**Table of density, mean nearest-neighbour distance and formation energy for crystals that contain selenium**

For 7 crystals that contain selenium we computed the density, mean nearest-neighbour distance and formation energy with revPBE+D3(BJ) in SIESTA 5.4.2, and the results are collected in the table. Unlike the other columns, the mean atomic mass needs no calculation. It follows from the formula.

```
crystal             density (g/cm³)  mean nearest-neighbour distance (Å)  formation energy (eV/atom)  mean atomic mass (u)
Mg4As2Se (P-6m2)                2.9                               2.5373                      -0.494                  46.6
Ga2SeS (P-3m1)                  4.5                               2.4254                      -0.680                  62.6
Cd2SeS (Cm)                     5.2                               2.5633                      -0.594                  84.0
In8Te2Se3S3 (P3m1)              5.4                               2.6803                      -0.483                  94.2
BiSbTe2Se (R3m)                 7.2                               3.0326                      -0.269                 133.0
MgHg4Te4Se (R3m)                7.0                               2.7675                      -0.226                 141.6
CdHg4Te4Se (R3m)                7.4                               2.7798                      -0.125                 150.4
```

Most crystals with a larger mean nearest-neighbour distance also show a higher density, but this holds as a tendency rather than a rule. An example that breaks the trend is Mg4As2Se, which has a larger mean nearest-neighbour distance than Ga2SeS (2.5373 Å and 2.4254 Å) but a density that is lower (2.9 g/cm³ and 4.5 g/cm³). Among these crystals, Ga2SeS has the smallest mean nearest-neighbour distance, 2.4254 Å, while BiSbTe2Se has the largest mean nearest-neighbour distance, 3.0326 Å.